Results for crystals that contain iridium: bulk modulus and elastic constant C44

Each row below is one of 16 crystals that contain iridium, with its bulk modulus and elastic constant C44 as calculated by MACE 0.3.16 using MACE-MPA-0.

| crystal | structure | bulk modulus (GPa) | C44 (GPa) |
|---|---|---|---|
| Zr2AuIrSn2 | R3m | 112.6 | 44.01 |
| ThInIr | P-62m | 123.4 | 52.37 |
| Nb2NiIrSi2 | R-3m | 134.4 | 49.46 |
| Ti4Cu3Ir | P4/mmm | 136.3 | 67.88 |
| Ti6CuIr | Pm-3 | 154.0 | 41.63 |
| CoNi2IrSi8 | R-3m | 175.8 | 51.07 |
| Ti4FeNiIr2 | R-3m | 178.5 | 40.42 |
| Mn2Au3Ir3 | P-4m2 | 183.9 | 77.52 |
| TiAlCuIr | F-43m | 191.6 | 103.13 |
| InPt2Ir | P4/mmm | 207.1 | 96.08 |
| CuIr | P4/mmm | 217.2 | 110.68 |
| Co4Ir | I4/mmm | 224.2 | 149.23 |
| TiTaIr4 | F-43m | 272.1 | 112.49 |
| ScTiIr6B | F-43m | 283.1 | 138.85 |
| IrSi | P2_13 | 285.4 | 122.94 |
| Ta3Ir | Pm-3n | 328.2 | 83.41 |

The elastic constant C44 spans from 40.42 GPa for Ti4FeNiIr2 up to 149.23 GPa for Co4Ir. There is a general trend in the table for the elastic constant C44 to be higher where the bulk modulus is higher. The trend does not hold for Ti4FeNiIr2 and ThInIr. Ti4FeNiIr2 has a higher bulk modulus than ThInIr (178.5 GPa and 123.4 GPa). Its elastic constant C44 of 40.42 GPa is still lower than the 52.37 GPa of ThInIr. Ta3Ir and Co4Ir also go against the tendency: Ta3Ir has the higher bulk modulus of the two (328.2 GPa against 224.2 GPa), yet its elastic constant C44 is lower (83.41 GPa against 149.23 GPa). Grouping the rows helps here: the crystals that contain nickel, 3 in all, have a mean elastic constant C44 of 46.98 GPa, and the others have a mean of 92.32 GPa.